**Crystals of space group Fd-3m that contain oxygen: mean nearest-neighbour distance, formation energy and density**

This table contains 7 crystals of space group Fd-3m that contain oxygen with their mean nearest-neighbour distance, formation energy and density, calculated with SevenNet-l3i5 in SevenNet. Mean atomic mass is derived from the formula, not from the calculations.

| crystal | mean nearest-neighbour distance (Å) | mean atomic mass (u) | formation energy (eV/atom) | density (g/cm³) |
|---|---|---|---|---|
| Y2Zr2O7 | 2.1581 | 42.93 | -3.4090 | 5.3 |
| Sc2Zr2O7 | 2.1293 | 34.94 | -3.1737 | 4.7 |
| La2Zr2O7 | 2.1900 | 52.02 | -3.4696 | 5.9 |
| Sc2Hf2O7 | 2.1006 | 50.81 | -3.3352 | 6.9 |
| Cd2Ru2O7 | 2.0208 | 49.00 | -0.9706 | 6.6 |
| Sc2Ti2O7 | 1.9998 | 27.06 | -3.1756 | 4.1 |
| Lu2Zr2O7 | 2.1449 | 58.58 | -3.3991 | 7.5 |

Among the crystals listed, formation energy is highest for Cd2Ru2O7 and lowest for La2Zr2O7, with -0.9706 eV/atom and -3.4696 eV/atom respectively. Crystals with a higher formation energy tend to have a smaller mean nearest-neighbour distance. One exception: formation energy is -3.1737 eV/atom for Sc2Zr2O7 and -3.3352 eV/atom for Sc2Hf2O7, while mean nearest-neighbour distance is 2.1293 Å for Sc2Zr2O7 and 2.1006 Å for Sc2Hf2O7, so the mean nearest-neighbour distance of Sc2Zr2O7 is larger despite its higher formation energy. Series with one element changing down a group: Sc2Ti2O7 -3.1756 eV/atom, Sc2Zr2O7 -3.1737 eV/atom, Sc2Hf2O7 -3.3352 eV/atom. Formation energy is not monotonic. Crystals that contain zirconium (4 entries) have a mean formation energy of -3.3628 eV/atom, the others one of -2.4938 eV/atom.